Listed below are 15 crystals of space group I4/mcm together with their density and volume per atom, as calculated in the unnamed plane-wave code at the PBEsol level. The mean atomic mass is simply read off from the formula of each crystal, not obtained from the calculations.

| crystal | density (g/cm³) | mean atomic mass (u) | volume per atom (Å³) |
|---|---|---|---|
| VN2 | 5.9 | 26 | 7.4 |
| Mn2B | 7.9 | 40 | 8.5 |
| V5Si3 | 5.5 | 42 | 12.7 |
| SrZrO3 | 5.5 | 45 | 13.7 |
| Zr2C | 7.3 | 65 | 14.7 |
| Mo5Si3 | 8.3 | 71 | 14.0 |
| Ru2Si | 9.8 | 77 | 13.0 |
| Sr | 2.6 | 88 | 55.8 |
| MnSn2 | 9.0 | 97 | 18.0 |
| Sb | 6.2 | 122 | 32.4 |
| Zr2Ir | 10.6 | 125 | 19.7 |
| W5Si3 | 14.7 | 125 | 14.2 |
| Tl5Te3 | 9.5 | 176 | 30.6 |
| Pb2Au | 13.3 | 204 | 25.4 |
| Pb | 10.9 | 207 | 31.6 |

The volume per atom and the mean atomic mass tend to rise together: a larger volume per atom mostly goes with a higher mean atomic mass. The trend does not hold for Sr and Pb2Au. Although the volume per atom of Sr is larger (55.8 Å³ against 25.4 Å³), its mean atomic mass of 88 u is lower than the 204 u of Pb2Au. Compare also Zr2C with Ru2Si. Of the two, Zr2C has the larger volume per atom, 14.7 Å³ as opposed to 13.0 Å³, and yet the lower mean atomic mass, 65 u as opposed to 77 u.